For 12 crystals of space group R3 that contain oxygen, I calculated the minimum optical phonon frequency, longitudinal speed of sound and elastic constant C11 with MACE-MPA-0+D3(BJ), using MACE. The values are collected below.

<table>
<tr><th>crystal</th><th>min. optical phonon at Γ (cm⁻¹)</th><th>longitudinal speed of sound (km/s)</th><th>C11 (GPa)</th></tr>
<tr><td>Li2SnTeO6</td><td>181</td><td>6.7</td><td>236.2</td></tr>
<tr><td>Sc2AlInO6</td><td>168</td><td>7.8</td><td>322.3</td></tr>
<tr><td>Li2HfTeO6</td><td>153</td><td>6.2</td><td>232.3</td></tr>
<tr><td>YAlGa2O6</td><td>139</td><td>7.0</td><td>326.6</td></tr>
<tr><td>Li2TaPO6</td><td>139</td><td>5.4</td><td>279.4</td></tr>
<tr><td>MgZnGe2O6</td><td>135</td><td>7.1</td><td>341.1</td></tr>
<tr><td>YGaIn2O6</td><td>133</td><td>6.0</td><td>267.2</td></tr>
<tr><td>TiZn2GeO6</td><td>132</td><td>6.5</td><td>310.6</td></tr>
<tr><td>LaSc2GaO6</td><td>119</td><td>6.7</td><td>280.2</td></tr>
<tr><td>Li2TaSbO6</td><td>112</td><td>4.7</td><td>204.5</td></tr>
<tr><td>GaBi3O6</td><td>78</td><td>3.6</td><td>159.6</td></tr>
<tr><td>TiPbBi2O6</td><td>70</td><td>3.4</td><td>147.4</td></tr>
</table>

The highest longitudinal speed of sound in the table belongs to Sc2AlInO6 (7.8 km/s), and the lowest to TiPbBi2O6 (3.4 km/s). Crystals with a higher elastic constant C11 tend to have a higher longitudinal speed of sound as well, although the trend is not strict. An exception is Li2TaPO6: its elastic constant C11 (279.4 GPa) is higher than that of Li2SnTeO6 (236.2 GPa), yet its longitudinal speed of sound (5.4 km/s) is lower than that of Li2SnTeO6 (6.7 km/s).